This table covers 10 point defects in crystals that contain oxygen. Their gap between filled and empty levels and maximum atomic spin moment were calculated with PBE using VASP. Relaxed structures served as input, obtained beforehand with PBEsol.

```
crystal    crystal structure                                          defect  gap between filled and empty levels (eV)  max. spin moment of an atom (μB)
TiSiO4                    P2                      Sb-doped, cell of 36 atoms                                     0.576                              0.23
SiGeO4                  Cmmm  12.5% N, +2% biaxial strain in the (001) plane                                     0.332                              0.58
ScAlO3                   R3c                                        12.5% Zr                                     0.134                              0.32
LaAlO3                I4/mcm                      Pb-doped, cell of 40 atoms                                     0.132                              0.28
Sc2GaInO6                 R3      Sc vacancy (site 1 of 2), cell of 39 atoms                                     0.123                              0.43
SnO2                I4_1/amd                      As-doped, cell of 30 atoms                                     0.069                              0.40
GaInCu2O4              P-3m1                      Hg-doped, cell of 32 atoms                                     0.000                              0.09
SrTiO3                   R3m                                           25% V                                     0.000                              0.65
AgMo2BiO8                I-4                       V-doped, cell of 24 atoms                                     0.000                              0.23
AlInO3                   R3c                       W-doped, cell of 40 atoms                                     0.000                              2.29
```

Across these crystals, maximum atomic spin moments and gaps between filled and empty levels vary without evident connection.